## Computed values of volume per atom and density for crystals that contain palladium

Listed below are 10 crystals that contain palladium with their volume per atom and density. The values were calculated in LAMMPS 22 Jul 2025 at the EAM level. Unlike the other columns, the mean atomic mass followed directly from the chemical formula.

```
crystal     structure  volume per atom (Å³)  density (g/cm³)  mean atomic mass (u)
Ni3Pd            R-3m                 12.10              9.7                 70.62
Ni5Pd2           Immm                 12.21              9.8                 72.33
Co3Pd          P4/mmm                 12.22              9.6                 70.80
Fe2Ni2PdPt       P2/m                 12.35             11.9                 88.43
Co2Pd        P6_3/mmc                 12.65              9.8                 74.76
Ni2PdPt          Cmmm                 12.75             13.6                104.72
Fe2Co3Pd3        Pmmm                 12.82              9.8                 75.97
CoCuPd          P-3m1                 12.84              9.9                 76.30
AlPd4            I4/m                 15.08             10.0                 90.53
AgAu2Pd3         Amm2                 15.84             14.3                136.84
```

No crystal in the table had a volume per atom above that of AgAu2Pd3, which was 15.84 Å³, or below that of Ni3Pd, which was 12.10 Å³. The volume per atom tended to follow the mean atomic mass. Crystals whose mean atomic mass was higher generally showed a larger volume per atom. Fe2Ni2PdPt and Fe2Co3Pd3 went against this. With a mean atomic mass of 88.43 u, Fe2Ni2PdPt exceeded Fe2Co3Pd3, at 75.97 u, yet the volume per atom of Fe2Ni2PdPt was 12.35 Å³ and thus smaller than the 12.82 Å³ of Fe2Co3Pd3. Splitting the table into the 4 crystals that contain nickel and the rest gave mean volumes per atom of 12.35 Å³ and 13.57 Å³.